## A comparison of crystals that contain boron by density and volume per atom

I used VASP with PBEsol to calculate the density and volume per atom for 10 crystals that contain boron. The table gives the values I obtained. I did not calculate the mean atomic mass, since it can be worked out from the chemical formula alone.

```
crystal  structure  mean atomic mass (u)  density (g/cm³)  volume per atom (Å³)
NaB      rock salt                  16.9              1.5                  18.5
BN          P4/mmm                  12.4              2.2                   9.3
ScB2      fluorite                  22.2              2.9                  12.7
BC7          P-43m                  11.9              3.4                   5.8
SrB4        I4/mmm                  26.2              4.2                  10.5
TiB           Pnma                  29.3              4.7                  10.4
YbB6         Pm-3m                  34.0              5.7                   9.8
BBi       P6_3/mmc                 109.9              8.9                  20.4
BBi         P6_3mc                 109.9              9.0                  20.2
Pd4B          Pmm2                  87.3             10.4                  14.0
```

Crystals with a higher mean atomic mass mostly have a larger volume per atom as well, though this is a tendency and not a strict rule. For YbB6 and NaB, the relation is reversed. The mean atomic mass of YbB6 is higher (34.0 u against 16.9 u), but its volume per atom is smaller (9.8 Å³ against 18.5 Å³). The volume per atom ranges from 5.8 Å³ for BC7 to 20.4 Å³ for BBi (P6_3/mmc).